## Calculated values of distance to the site's neighbours and change in volume per atom across point defects in crystals that contain sulfur

The table that follows reports the distance to the site's neighbours and change in volume per atom of 9 point defects in crystals that contain sulfur, each calculated with PET-OMat-S in UPET.

```
crystal    crystal structure                                              defect  mean distance to neighbours (Å)  change in volume (%)
Hf2S                P6_3/mmc                          Cl-doped, cell of 24 atoms                            2.688                  0.06
CdNiS2                  P3m1                                            11.1% Ga                            2.317                 -1.26
Zn5SeS4                  R3m                                             8.33% P                            2.308                  0.80
Cd5HgSe5S                 R3                          Li-doped, cell of 24 atoms                            2.567                 -1.61
BaNiS2                P4/nmm                                              25% Al                            2.366                  2.85
Cd2SeS                  P3m1                                            16.7% Ag                            2.627                 -1.54
MgZn4S5                  R3m                                             6.67% P                            2.414                  0.85
ZnS                   P6_3mc  6.25% Al, +0.5% biaxial strain in the (0001) plane                            2.287                 -0.17
Ni3S4                  Fd-3m                                            8.33% Fe                            2.111                 -0.47
```

The values of the distance to the site's neighbours span from 2.111 Å, found for Ni3S4 with 8.33% Fe, to 2.688 Å, found for Cl-doped Hf2S. Within this table, the change in volume per atom and the distance to the site's neighbours show no clear relation to each other. Of the entries, 3 crystals contain nickel, and their mean distance to the site's neighbours is 2.265 Å, whereas the remaining crystals average 2.482 Å.